The following entries cover 14 crystals of space group R3 that contain sulfur. Their minimum direct gap and formation energy are calculated values, obtained with PBE in VASP. The mean atomic mass is not a calculated result but follows directly from the formula.

| crystal | minimum direct gap (eV) | formation energy (eV/atom) | mean atomic mass (u) |
|---|---|---|---|
| Li2HfWS6 | 0.837 | -0.912 | 56.9 |
| NbAlCd2S6 | 1.056 | -0.732 | 53.7 |
| NaLiTaNbS6 | 1.061 | -0.919 | 49.6 |
| NaLiNbSbS6 | 0.595 | -0.713 | 43.7 |
| Li2NbSbS6 | 0.577 | -0.624 | 42.1 |
| LiTi2SbS6 | 0.725 | -0.981 | 41.7 |
| NaLiNb2S6 | 1.081 | -0.902 | 40.8 |
| Ca2NbAlS6 | 1.357 | -1.360 | 39.2 |
| Mg2ZrTiS6 | 1.381 | -1.363 | 38.0 |
| Sc2AlGaS6 | 1.773 | -1.274 | 37.9 |
| Na2Nb2S3O3 | 1.340 | -1.583 | 37.6 |
| ScAl2GaS6 | 1.932 | -1.074 | 36.1 |
| Li2NbVS6 | 0.743 | -0.838 | 35.0 |
| Li2NbPS6 | 1.141 | -0.649 | 33.0 |

On the whole, the formation energy is lower where the minimum direct gap is larger. One exception is Li2NbPS6: its minimum direct gap of 1.141 eV is larger than the 0.725 eV of LiTi2SbS6, but its formation energy, -0.649 eV/atom, is higher than that of LiTi2SbS6, -0.981 eV/atom. Among the entries, 8 crystals contain lithium. Their mean minimum direct gap is 0.845 eV, while that of the others is 1.473 eV. The minimum direct gap ranges from 0.577 eV for Li2NbSbS6 to 1.932 eV for ScAl2GaS6.